**Calculated effective hole mass and minimum direct gap of crystals that contain germanium**

9 crystals that contain germanium listed. Their effective hole mass and minimum direct gap were calculated with GLLB-SC, run in GPAW 26.7.0. Crystal structures: relaxed with rev-vdW-DF2 first. The values here were calculated on those. Mean atomic mass was taken from the chemical formula. No calculation involved.

| crystal | mean atomic mass (u) | hole mass (mₑ) | minimum direct gap (eV) |
|---|---|---|---|
| Ge2BiSb3S8 (Cm) | 70 | 0.79 | 0.381 |
| SrGeS3 (R3m) | 51 | 1.00 | 0.785 |
| Ge3SnTeSe3 (Pm) | 88 | 0.39 | 1.046 |
| GeSnPI (Pmn2_1) | 87 | 0.68 | 1.635 |
| Ge2SeS (Pmn2_1) | 64 | 0.33 | 1.724 |
| GeSnS2 (Pmn2_1) | 64 | 0.36 | 1.830 |
| MgGeSn2O4 (Cm) | 50 | 1.39 | 3.605 |
| MgGeO2 (C2/m) | 32 | 0.80 | 4.371 |
| GeF2 (Pnma) | 37 | 3.12 | 6.848 |

As mean atomic mass goes up, minimum direct gap mostly goes down. A few rows do not fit. Not all pairs follow. For Ge3SnTeSe3, mean atomic mass is 88 u and minimum direct gap is 1.046 eV. For Ge2BiSb3S8, mean atomic mass is 70 u and minimum direct gap is 0.381 eV. So the higher mean atomic mass comes with the larger minimum direct gap here. GeF2 has the largest minimum direct gap in the table, 6.848 eV. Ge2BiSb3S8 has the smallest, 0.381 eV.